## Summary of change in volume per atom and distance to the site's neighbours in point defects in crystals that contain oxygen

Below are 12 point defects in crystals that contain oxygen with their change in volume per atom and distance to the site's neighbours, all computed at the PBEsol level using the unnamed code.

```
crystal,crystal structure,defect,change in volume (%),mean distance to neighbours (Å)
SnO2,rutile,12.5% Se,13.469,2.5035
SrSiO3,cubic perovskite,"S-doped, cell of 40 atoms",8.045,2.2302
Sr2RuO4,I4/mmm,"Bi-doped, cell of 35 atoms",5.181,2.1818
MgZn4O5,I4/mmm,"Sn-doped, cell of 50 atoms",2.868,2.3044
K2TaSbO6,P4/mmm,16.7% N,2.119,2.0216
LiInO2,I4_1/amd,25% Mg,2.087,2.1360
YAlO3,R32,16.7% N,2.074,2.0943
Sr3SiO,Pnma,"Sn-doped, cell of 40 atoms",0.772,3.4321
Hf2WMoO10,Cm,"Zr-doped, cell of 28 atoms",0.132,2.1214
ZrO2,P2_1/c,6.25% Ru,-0.418,2.1294
NiCuO4,Imma,"Al-doped, cell of 24 atoms",-0.574,1.8963
SiGe3O8,C2,"B-doped, cell of 48 atoms",-2.983,1.4646
```

Broadly, a larger change in volume per atom goes with a larger distance to the site's neighbours in this set. Despite a change in volume per atom of 5.181 %, larger than the 0.772 % of Sn-doped Sr3SiO, Bi-doped Sr2RuO4 has a distance to the site's neighbours of 2.1818 Å, which is smaller than the 3.4321 Å of Sn-doped Sr3SiO. In this set, the distance to the site's neighbours is largest for Sn-doped Sr3SiO (3.4321 Å) and smallest for B-doped SiGe3O8 (1.4646 Å). The 3 crystals that contain strontium have a mean distance to the site's neighbours of 2.6147 Å, the others 2.0746 Å.